Crystals that contain silver and their computed elastic constant C12, elastic constant C13 and elastic constant C44

The table below covers 8 crystals that contain silver. For each one it gives the elastic constant C12, elastic constant C13 and elastic constant C44 as I computed them with PET-OMat-S in UPET 0.3.1.

| crystal | structure | C12 (GPa) | C13 (GPa) | C44 (GPa) |
|---|---|---|---|---|
| TbCoAgB2 | I-4m2 | 129.7 | 103.6 | 83 |
| CuAgIr | P3m1 | 137.4 | 101.3 | 41 |
| TiAg2Au | P4/mmm | 114.3 | 96.1 | 58 |
| Al3CuAg3Pt | P4mm | 110.6 | 91.0 | 48 |
| CoCu4AgSn2 | R3m | 99.7 | 76.3 | 17 |
| MgAg2SiTe4 | I-4 | 32.0 | 32.5 | 20 |
| K2FeAgH6 | P4/mmm | 21.6 | 17.2 | 23 |
| Li5AlAgSn | R3m | 20.0 | 10.3 | 20 |

Crystals with a higher elastic constant C44 mostly have a higher elastic constant C13 as well, though not in every case. I'd point to K2FeAgH6 and CoCu4AgSn2 as one exception. The elastic constant C44 is 23 GPa for K2FeAgH6 and 17 GPa for CoCu4AgSn2, while the elastic constant C13 is 17.2 GPa for K2FeAgH6 and 76.3 GPa for CoCu4AgSn2, so the elastic constant C13 of K2FeAgH6 is lower despite its higher elastic constant C44. Of all the entries, TbCoAgB2 comes out with the highest elastic constant C44 (83 GPa), while the lowest elastic constant C44 belongs to CoCu4AgSn2 (17 GPa).